## The band gap, lattice parameter a and density of crystals of space group P-3m1 that contain oxygen

The table below gives the band gap, lattice parameter a and density of 9 crystals of space group P-3m1 that contain oxygen, calculated with revTPSS in VASP.

```
crystal	band gap (eV)	a (Å)	density (g/cm³)
La2O3	3.884	3.940	6.640
LaScAl2O6	3.525	3.468	4.630
LaLuAl2O6	3.342	3.518	6.310
Bi2O3	1.022	3.883	10.070
As2O3	0.680	3.555	5.691
Mg3SO2	0.504	3.232	3.154
Sb2O3	0.266	3.804	6.973
Mg3SeO2	0.000	3.296	3.953
Mg3TeO2	0.000	3.345	4.452
```

On the whole, density and lattice parameter a move in the same direction here. Crystals with a higher density mostly show a larger lattice parameter a. A counterexample is LaLuAl2O6, which has a higher density than As2O3 (6.310 g/cm³ against 5.691 g/cm³) and still a lattice parameter a that is smaller (3.518 Å against 3.555 Å). The series As2O3 3.555 Å, Sb2O3 3.804 Å, Bi2O3 3.883 Å swaps one element for its heavier neighbour in the same group, and the lattice parameter a rises throughout.